### Results for crystals of space group P4/nmm: net spin moment per atom, mean nearest-neighbour distance and density

The net spin moment per atom, mean nearest-neighbour distance and density of 15 crystals of space group P4/nmm were obtained from PBE calculations performed with GPAW and are collected in the table. Unlike the other quantities, the mean atomic mass follows from the composition alone and was not obtained from the calculations.

| crystal | net moment per atom (μB) | mean nearest-neighbour distance (Å) | mean atomic mass (u) | density (g/cm³) |
|---|---|---|---|---|
| KMnP | 0.55 | 2.616 | 42 | 2.712 |
| CaMnSi | 0.65 | 2.602 | 41 | 3.400 |
| FeS | 0.69 | 2.196 | 44 | 4.702 |
| Sr2FeO3F | 0.62 | 2.187 | 43 | 4.934 |
| KMnBi | 0.00 | 3.089 | 101 | 5.401 |
| RbMnBi | 0.00 | 3.138 | 116 | 5.721 |
| CsMnBi | 0.00 | 3.182 | 132 | 5.950 |
| NaMnBi | 0.00 | 2.980 | 96 | 6.184 |
| VMnP | 0.35 | 2.369 | 46 | 6.205 |
| MnGeSn | 0.92 | 2.665 | 82 | 7.244 |
| MnAgAs | 0.00 | 2.547 | 79 | 7.568 |
| Fe2As | 1.11 | 2.413 | 62 | 7.874 |
| Fe2Sb | 1.61 | 2.556 | 78 | 8.038 |
| PdRuGe | 0.17 | 2.479 | 93 | 9.908 |
| TaMnP | 0.52 | 2.428 | 89 | 11.034 |

A tendency is observed for the mean atomic mass to be lower where the net spin moment per atom is larger. A departure from this tendency is seen for Fe2Sb and KMnP. Although the net spin moment per atom of Fe2Sb (1.61 μB) is larger than that of KMnP (0.55 μB), its mean atomic mass is higher, at 78 u against 42 u.